Results for band gaps of crystals that contain gallium

The band gaps of 10 crystals that contain gallium have been calculated with HSE06, using the unnamed plane-wave code. The results are collected in the following table. The structures used here had been relaxed beforehand with LDA. The values of mean atomic mass were obtained from the formula, not from the calculations.

<table>
<tr><th>crystal</th><th>band gap (eV)</th><th>mean atomic mass (u)</th></tr>
<tr><td>LiGaO2 (P6_3/mmc)</td><td>4.511</td><td>27.17</td></tr>
<tr><td>ScAlGaInO6 (R3)</td><td>5.067</td><td>35.25</td></tr>
<tr><td>Sc6GaInN8 (Immm)</td><td>1.683</td><td>35.40</td></tr>
<tr><td>Ga2O3 (C2/m)</td><td>4.437</td><td>37.49</td></tr>
<tr><td>ScGaIn2O6 (R3)</td><td>4.284</td><td>44.03</td></tr>
<tr><td>Ga2In2P3F3 (R3)</td><td>0.000</td><td>51.90</td></tr>
<tr><td>AlGa4In3P8 (R3m)</td><td>1.961</td><td>56.13</td></tr>
<tr><td>AlGa3SbP3 (Pmm2)</td><td>1.465</td><td>56.35</td></tr>
<tr><td>GaBiTeO2 (I4mm)</td><td>0.000</td><td>87.66</td></tr>
<tr><td>Ga2In2Bi3F3 (R3)</td><td>0.000</td><td>105.30</td></tr>
</table>

The mean atomic mass of ScAlGaInO6, 35.25 u, is close to that of Sc6GaInN8, 35.40 u. The band gap, however, is 5.067 eV for ScAlGaInO6 and 1.683 eV for Sc6GaInN8. Crystals with a higher mean atomic mass tend to have a smaller band gap. One exception is given by ScGaIn2O6, whose mean atomic mass (44.03 u) is higher than that of Sc6GaInN8 (35.40 u) while its band gap (4.284 eV) is larger than that of Sc6GaInN8 (1.683 eV). The mean band gap is 3.660 eV for the 5 crystals that contain oxygen and 1.022 eV for all others.